**Density of states near the Fermi level, lattice parameter a and Fermi velocity of crystals with the antifluorite structure**

For 18 crystals with the antifluorite structure we compute the density of states near the Fermi level, lattice parameter a and Fermi velocity with optB86b-vdW, using VASP 6.6.1, and collect the results in the table below.

```
crystal  DOS within 0.2 eV of the Fermi level (states/eV per atom)  a (Å)  mean Fermi velocity (×10⁵ m/s)
In2Pt                                                          0.4   6.43                            11.1
Ru2P                                                           1.3   5.53                             4.9
Rh2Sb                                                          0.4   6.00                             6.9
Rh2As                                                          0.4   5.71                             7.7
Pt2Si                                                          0.6   5.72                             5.0
Ni2Si                                                          0.7   5.29                             4.4
Co2P                                                           0.5   5.13                             4.9
Ga2Pt                                                          0.4   5.96                            10.0
Al2Pt                                                          0.4   5.92                             9.9
Al2Cu                                                          0.3   5.76                            11.4
Al2Ru                                                          0.4   5.84                             7.7
Ir2P                                                           0.3   5.58                             9.8
Li2Sn                                                          0.7   6.55                             6.3
Si2Sn                                                          0.6   6.56                            10.5
Pd2Si                                                          0.6   5.70                             5.6
Ti2Ni                                                          1.8   5.80                             1.9
Al2Ni                                                          0.4   5.66                             9.0
Ga2Au                                                          0.3   6.15                            11.2
```

Al2Cu shows the highest Fermi velocity in the table (11.4 ×10⁵ m/s), while Ti2Ni shows the lowest (1.9 ×10⁵ m/s). As a rule, though not without exception, the crystals with the higher Fermi velocity show the lower density of states near the Fermi level. One exception concerns Si2Sn and Rh2Sb: Si2Sn has the higher Fermi velocity, 10.5 ×10⁵ m/s compared with 6.9 ×10⁵ m/s, but its density of states near the Fermi level, 0.6 states/eV per atom, is higher than the 0.4 states/eV per atom of Rh2Sb. The mean Fermi velocity is 5.1 ×10⁵ m/s among the 3 crystals that contain nickel and 8.2 ×10⁵ m/s among the others. We see a steady rise in the Fermi velocity when a single element moves down its group: Al2Pt 9.9 ×10⁵ m/s, Ga2Pt 10.0 ×10⁵ m/s, In2Pt 11.1 ×10⁵ m/s.